## Band gaps of crystals that contain lithium, calculated values

Here are the calculated band gaps for 11 crystals that contain lithium, obtained with SCAN in VASP. The crystal structures had been relaxed with PBEsol before these calculations. Unlike the other columns, the mean atomic mass follows directly from the formula.

```json
[
  {"crystal": "LiWO2", "structure": "R-3m", "mean atomic mass (u)": 56, "band gap (eV)": 0.00},
  {"crystal": "LiAu", "structure": "I4_1/amd", "mean atomic mass (u)": 102, "band gap (eV)": 0.00},
  {"crystal": "LiZr2Hf", "structure": "Pmm2", "mean atomic mass (u)": 92, "band gap (eV)": 0.00},
  {"crystal": "LiAg3Pt2H4", "structure": "C2", "mean atomic mass (u)": 72, "band gap (eV)": 0.00},
  {"crystal": "Li2GaRh", "structure": "F-43m", "mean atomic mass (u)": 47, "band gap (eV)": 0.00},
  {"crystal": "LiSbTe2", "structure": "R-3m", "mean atomic mass (u)": 96, "band gap (eV)": 0.78},
  {"crystal": "Li4ScNbN4", "structure": "P2/m", "mean atomic mass (u)": 22, "band gap (eV)": 1.22},
  {"crystal": "Li2MnO2", "structure": "P-3m1", "mean atomic mass (u)": 20, "band gap (eV)": 2.18},
  {"crystal": "LiCrO2", "structure": "R-3m", "mean atomic mass (u)": 23, "band gap (eV)": 2.30},
  {"crystal": "LiVO3", "structure": "C2/c", "mean atomic mass (u)": 21, "band gap (eV)": 2.77},
  {"crystal": "LiNbO3", "structure": "R-3c", "mean atomic mass (u)": 30, "band gap (eV)": 2.98}
]
```

For the 5 crystals that contain oxygen, the band gap averages 2.05 eV. The remaining crystals average 0.33 eV. As a tendency, a higher mean atomic mass goes with a smaller band gap. Not every pair follows the tendency. LiSbTe2 has a higher mean atomic mass than LiWO2 (96 u against 56 u), yet its band gap of 0.78 eV is larger than the 0.00 eV of LiWO2.